This table gathers mean nearest-neighbour distance and surface energy for 16 films with (0001) faces. All of them came from MACE-MPA-0 calculations run in MACE 0.3.16.

```
crystal        crystal structure    film  mean nearest-neighbour distance (Å)  surface energy (J/m²)
W4Mo(0001)                  R-3m   9.1 Å                                2.645                  3.925
Ta2Co9W(0001)               R-3m   6.1 Å                                2.543                  2.590
Fe2Ni(0001)                P-3m1   9.8 Å                                2.382                  2.577
Ir3W(0001)              P6_3/mmc   8.8 Å                                2.639                  2.496
Mn3Ir(0001)             P6_3/mmc   8.1 Å                                2.536                  2.307
Rh3W(0001)              P6_3/mmc   4.3 Å                                2.584                  2.208
NbSi2(0001)               P6_422  11.0 Å                                2.592                  1.968
CoIr2(0001)            CdI2 type   6.4 Å                                2.569                  1.859
Pd2Pt(0001)                P-3m1  13.5 Å                                2.790                  1.472
TaGe2(0001)               P6_222  13.6 Å                                2.680                  1.466
Al2O3(0001)                 R-3c   6.6 Å                                1.790                  1.446
Pd2Rh(0001)            CdI2 type   6.7 Å                                2.767                  1.311
PaPt3(0001)             P6_3/mmc   7.5 Å                                2.870                  1.270
Mg3Sn(0001)             P6_3/mmc  12.9 Å                                3.143                  0.461
BaPb3(0001)                 R-3m   5.7 Å                                3.399                  0.252
Na3Bi(0001)             P6_3/mmc  19.2 Å                                3.196                  0.207
```

The largest mean nearest-neighbour distance belonged to BaPb3(0001) (3.399 Å), the smallest to Al2O3(0001) (1.790 Å). Broadly, the crystals with the larger mean nearest-neighbour distances were those with the lower surface energies. A counterexample came from W4Mo(0001) and Al2O3(0001): with 2.645 Å the mean nearest-neighbour distance of W4Mo(0001) was larger than the 1.790 Å of Al2O3(0001), but its surface energy of 3.925 J/m² was higher than 1.446 J/m².